The table below gives the mean nearest-neighbour distance and formation energy of 11 crystals that contain tungsten, as calculated with PET-OMAD-S+D3(BJ) in UPET.

```
crystal,mean nearest-neighbour distance (Å),formation energy (eV/atom)
WPBr (R3m),2.472,-0.20
WTeSe (P6_3mc),2.581,-0.29
W2Mo2Te5SeS2 (Pm),2.548,-0.40
WMoTe2S2 (Cm),2.494,-0.57
W2MoSi6 (C222),2.530,-0.57
WMoSe4 (Pmmn),2.505,-0.64
W2MoTeS5 (Cm),2.415,-0.87
W4SeS7 (Pm),2.398,-0.97
WS2 (R3m),2.389,-1.03
WMoS4 (Pmma),2.382,-1.06
WMo3S8 (Pmm2),2.380,-1.08
```

Of the crystals in the table, WTeSe has the largest mean nearest-neighbour distance, at 2.581 Å, and WMo3S8 the smallest, at 2.380 Å. The formation energy generally increases with the mean nearest-neighbour distance. Where the mean nearest-neighbour distance is larger, the formation energy is for the most part higher too. The tendency does not hold for W2MoSi6 and WPBr. With a mean nearest-neighbour distance of 2.530 Å, W2MoSi6 lies above WPBr at 2.472 Å, yet the formation energy of W2MoSi6 is lower, with −0.57 eV/atom against −0.20 eV/atom.